# Films with (110) faces and their calculated ionisation energy, electron affinity and minimum direct gap

The ionisation energy, electron affinity and minimum direct gap given below for 8 films with (110) faces come from calculations with PBEsol in GPAW. Before the calculations, the structures were relaxed with a different method, r2SCAN.

```
crystal,crystal structure,film,ionisation energy (eV),electron affinity (eV),minimum direct gap (eV)
SnSiO4(110),C222_1,15.3 Å,8.1,5.5,2.838
LiInO2(110),I4_1/amd,9.2 Å,5.5,3.9,1.607
ZnTe(110),zinc blende,17.5 Å,5.2,3.6,1.528
SrMgSe2(110),P4/mmm,5.9 Å,4.9,3.5,1.403
Pb2SeS(110),P4/mmm,12.0 Å,4.4,3.3,1.181
AlN(110),zinc blende,9.3 Å,5.7,3.0,2.934
LiSi2N3(110),Cmc2_1,4.6 Å,5.0,1.7,3.515
LiCl(110),rock salt,19.7 Å,6.4,1.2,5.232
```

There is a general tendency for the minimum direct gap to be larger where the ionisation energy is higher. A counterexample is SnSiO4(110), whose ionisation energy (8.1 eV) is higher than that of LiSi2N3(110) (5.0 eV) but whose minimum direct gap (2.838 eV) is smaller than the value for LiSi2N3(110) (3.515 eV). Across the table, the ionisation energy ranges from 4.4 eV for Pb2SeS(110) to 8.1 eV for SnSiO4(110).